## Computed work function, band gap, surface energy and density of states near the Fermi level of films with (11-20) faces

The work function, band gap, surface energy and density of states near the Fermi level shown in the table for 17 films with (11-20) faces are not measured but computed, using PBEsol as implemented in the unnamed code.

\begin{tabular}{lrrrrrr}
\hline
crystal & crystal structure & film & work function (eV) & band gap (eV) & surface energy (J/m²) & DOS within 0.2 eV of the Fermi level (states/eV per atom) \\
\hline
AlB2AsP2(11-20) & P3m1 & 10.0 Å & 4.632 & 0.00 & 0.720 & 0.131 \\
Hf2CrCN2(11-20) & P3m1 & 9.5 Å & 3.539 & 0.00 & 3.052 & 0.295 \\
BaHfAs2(11-20) & R-3m & 10.0 Å & 3.492 & 0.00 & 0.907 & 0.310 \\
MoGeO2(11-20) & R-3m & 8.4 Å & 3.783 & 0.00 & 1.196 & 0.349 \\
ZrHfC2(11-20) & P-6m2 & 8.3 Å & 3.575 & 0.00 & 3.633 & 0.380 \\
SrZnGaPt(11-20) & R3m & 6.5 Å & 2.923 & 0.00 & 0.949 & 0.385 \\
NbN(11-20) & WC type & 10.3 Å & 4.111 & 0.00 & 3.213 & 0.468 \\
AgSnBi(11-20) & R-3m & 4.5 Å & 4.297 & 0.00 & 0.510 & 0.573 \\
LaTiAl4(11-20) & P6/mmm & 6.7 Å & 3.954 & 0.00 & 1.258 & 0.688 \\
CoCu2Ag(11-20) & P3m1 & 6.5 Å & 4.479 & 0.00 & 1.522 & 0.707 \\
NiS(11-20) & R3m & 4.7 Å & 5.156 & 0.00 & 0.892 & 0.750 \\
HfVN2(11-20) & P-6m2 & 4.4 Å & 3.619 & 0.00 & 2.396 & 0.807 \\
V2Ru3Ge2(11-20) & R3m & 6.2 Å & 4.603 & 0.00 & 2.301 & 0.845 \\
ScTe(11-20) & NiAs type & 10.1 Å & 3.388 & 0.00 & 0.845 & 0.871 \\
TiSe(11-20) & NiAs type & 5.0 Å & 3.867 & 0.00 & 1.167 & 0.963 \\
CoNiCu(11-20) & P3m1 & 6.2 Å & 4.584 & 0.00 & 2.503 & 1.138 \\
Co2Ni2Pt(11-20) & R3m & 6.4 Å & 4.788 & 0.00 & 2.432 & 1.386 \\
\hline
\end{tabular}

The surface energy ranges from 0.510 J/m² for AgSnBi(11-20) up to 3.633 J/m² for ZrHfC2(11-20), so these two crystals mark the lowest and the highest surface energy in the table. For this set of crystals, the density of states near the Fermi level and the surface energy vary largely independently of one another. A close similarity in density of states near the Fermi level does not guarantee one in surface energy. ZrHfC2(11-20) (0.380 states/eV per atom) and SrZnGaPt(11-20) (0.385 states/eV per atom) are a case in point, with a surface energy of 3.633 J/m² and 0.949 J/m².